### Crystals that contain titanium: volume per atom and maximum atomic spin moment

Calculated values of volume per atom and maximum atomic spin moment for 8 crystals that contain titanium are collected in the table. The calculations used PBEsol in VASP. The column of mean atomic mass follows from the formula alone.

```
crystal        structure  volume per atom (Å³)  max. spin moment of an atom (μB)  mean atomic mass (u)
Ti3VO6                R3                 10.08                              1.58                 29.05
Hf2TiWO8              Pm                 11.62                              0.35                 59.72
Hf2TiNbO8           Cmmm                 11.74                              0.44                 52.15
Zr4Hf2TiNbO16       Imm2                 12.22                              0.33                 46.61
Ti2FeCo           P4/mmm                 12.50                              0.65                 52.63
La2TiInO6            R-3                 13.02                              0.68                 53.65
TiV3Pd4Si4            Pm                 13.84                              0.79                 61.56
Ti2NbVSe8           Pmmm                 21.66                              0.92                 72.61
```

Of the crystals in the table, Ti2NbVSe8 has the largest volume per atom, 21.66 Å³, and Ti3VO6 the smallest volume per atom, 10.08 Å³. In most cases, the mean atomic mass is higher where the volume per atom is larger. Compare Zr4Hf2TiNbO16 with Hf2TiWO8: Zr4Hf2TiNbO16 has the larger volume per atom, 12.22 Å³ against 11.62 Å³, and still its mean atomic mass (46.61 u) is lower than that of Hf2TiWO8 (59.72 u). The 5 crystals that contain oxygen have a mean volume per atom of 11.74 Å³, the others one of 16.00 Å³.